The table below lists the defect formation energy, maximum shift of a host atom and outward shift of the neighbours of 9 point defects in crystals that contain palladium, all calculated with PET-OMAD-S in UPET 0.3.1.

| crystal | crystal structure | defect | defect formation energy (eV) | max. shift of a host atom (Å) | mean outward shift of neighbours (Å) |
|---|---|---|---|---|---|
| Pd2Pt2Si3Ge | Pm | Pd vacancy (next to 2 Ge, 4 Pt and 4 Si), cell of 31 atoms | 1.6 | 0.26 | -0.09 |
| Pd3Pt3Si2Ge | P-62m | Si-on-Pd antisite, cell of 27 atoms | 1.2 | 1.16 | -0.03 |
| PdPb2 | I4/mcm | Pd vacancy, cell of 23 atoms | 0.0 | 0.04 | -0.01 |
| PdPtSiGe | Pmc2_1 | Pt vacancy, cell of 31 atoms | 1.5 | 0.25 | -0.08 |
| PdF3 | R-3c | F vacancy, cell of 31 atoms | 0.9 | 0.20 | -0.08 |
| MgPd5P | P4/mmm | Mg-on-Pd antisite (12-fold site), cell of 28 atoms | -0.1 | 0.13 | 0.01 |
| PdPtW | Imm2 | W-on-Pd antisite, −1.2% biaxial strain in the (001) plane, cell of 27 atoms | 0.9 | 0.03 | -0.01 |
| CuPd3 | I4/mmm | Cu vacancy, cell of 31 atoms | 1.6 | 0.04 | -0.02 |
| PdSeS | P2_1/c | Se vacancy, cell of 23 atoms | 1.9 | 0.49 | -0.18 |

The Se vacancy in PdSeS has the highest defect formation energy in the table at 1.9 eV, while the Mg-on-Pd antisite in MgPd5P has the lowest at -0.1 eV. The defect formation energy and the outward shift of the neighbours broadly run against each other here: where the first is higher, the second is usually smaller. This does not hold for the Cu vacancy in CuPd3 and the F vacancy in PdF3: the defect formation energy of the Cu vacancy in CuPd3 is higher (1.6 eV compared with 0.9 eV), but its outward shift of the neighbours is larger, -0.02 Å against -0.08 Å. The defect energies are for neutral defects, with atoms exchanged with the pure elements.